The following table presents calculated values of the net spin moment per atom and density of states near the Fermi level for 15 crystals of space group P4/mmm. The calculations were performed in SIESTA with PBE. The crystal structures used in these calculations had previously been relaxed with PBEsol. The mean atomic mass listed in the table is not a result of the calculations but follows directly from the chemical formula. It should be borne in mind that these calculations cannot show whether every crystal considered here can be made. Some are known only as hypothetical structures.

\begin{tabular}{lrrr}
\hline
crystal & net moment per atom (μB) & DOS within 0.2 eV of the Fermi level (states/eV per atom) & mean atomic mass (u) \\
\hline
La2NiSiO6 & 0.06 & 0.163 & 46 \\
La2VAlO6 & 0.19 & 0.216 & 45 \\
La2AlFeO6 & 0.24 & 0.253 & 46 \\
Sr2NbRuO6 & 0.05 & 0.297 & 47 \\
La2VZnO6 & 0.09 & 0.299 & 49 \\
La2VCuO6 & 0.08 & 0.350 & 49 \\
La2VPtO6 & 0.19 & 0.449 & 62 \\
TaNb2VN4 & 0.12 & 0.525 & 59 \\
Fe6CoPt & 2.29 & 0.556 & 74 \\
Sr2CrCoO6 & 0.37 & 0.576 & 38 \\
FePd & 1.65 & 0.637 & 81 \\
Mn6In2CN & 0.81 & 0.811 & 59 \\
LaMnAl2 & 0.37 & 0.901 & 62 \\
V2FeRu & 0.31 & 1.172 & 65 \\
Ni5Pd2Pt & 0.56 & 1.566 & 88 \\
\hline
\end{tabular}

Crystals with a higher density of states near the Fermi level tend to have a larger net spin moment per atom as well, although the relation is not strict. Compared with Fe6CoPt, V2FeRu has the higher density of states near the Fermi level (1.172 states/eV per atom against 0.556 states/eV per atom) and nevertheless the smaller net spin moment per atom (0.31 μB against 2.29 μB), contrary to the tendency.

The same irregularity appears for La2VCuO6 relative to La2VAlO6. Here La2VCuO6 has the higher density of states near the Fermi level of the two, with 0.350 states/eV per atom against 0.216 states/eV per atom, and yet its net spin moment per atom is smaller, amounting to 0.08 μB as against 0.19 μB for La2VAlO6. Of the crystals in the table, Fe6CoPt has the largest net spin moment per atom (2.29 μB) and Sr2NbRuO6 the smallest (0.05 μB).